# Calculated maximum gap near the Fermi level, maximum shift of a host atom and defect formation energy of point defects in crystals that contain magnesium

The table below lists the maximum gap near the Fermi level, maximum shift of a host atom and defect formation energy of 8 point defects in crystals that contain magnesium. I calculate all values with PBEsol in VASP.

```
crystal      crystal structure                                                                                               defect  max. gap near the Fermi level (eV)  max. shift of a host atom (Å)  defect formation energy (eV)
MgZnO2                    P3m1                                                  O vacancy (next to 1 Mg and 3 Zn), cell of 35 atoms                                2.05                          0.232                           4.3
MgGaInO4                   R3m                                                                         Ga vacancy, cell of 27 atoms                                1.79                          0.397                           9.2
CaMgTe2                   P3m1                               Ca vacancy, +1.2% biaxial strain in the (0001) plane, cell of 35 atoms                                0.99                          0.999                           4.8
CaMg5Te6                    Cm                                                           Te vacancy (site 2 of 6), cell of 23 atoms                                0.91                          0.593                           3.3
Mg3ZnSe4                  R-3m                                                                  Mg-on-Zn antisite, cell of 32 atoms                                0.86                          0.045                          -1.8
Mg2ZnCdO4                   Pm                                                                    Cd interstitial, cell of 33 atoms                                0.78                          1.720                           3.0
MgCdTe2                    R3m  Cd-on-Te antisite (next to 1 Cd and 3 Mg), −2% biaxial strain in the (0001) plane, cell of 28 atoms                                0.76                          0.409                           3.7
MgCd2Hg3Te6               P3m1                                                 Te vacancy (next to 3 Hg and 1 Mg), cell of 35 atoms                                0.36                          1.606                           1.4
```

The maximum gap near the Fermi level ranges from 0.36 eV for the Te vacancy in MgCd2Hg3Te6 up to 2.05 eV for the O vacancy in MgZnO2. On the whole, the maximum gap near the Fermi level rises with the defect formation energy: where the defect formation energy is higher, the maximum gap near the Fermi level tends to be larger too. Compare the Cd-on-Te antisite in MgCdTe2 with the Mg-on-Zn antisite in Mg3ZnSe4. The defect formation energy is 3.7 eV for the Cd-on-Te antisite in MgCdTe2 and -1.8 eV for the Mg-on-Zn antisite in Mg3ZnSe4. The maximum gap near the Fermi level is 0.76 eV and 0.86 eV. So the Cd-on-Te antisite in MgCdTe2 has the higher defect formation energy and yet the smaller maximum gap near the Fermi level. Of the crystals in the table, 3 contain oxygen. Their mean maximum gap near the Fermi level is 1.54 eV, against 0.78 eV for the others.

Each defect is neutral, and its energy is for atoms exchanged with the pure elements.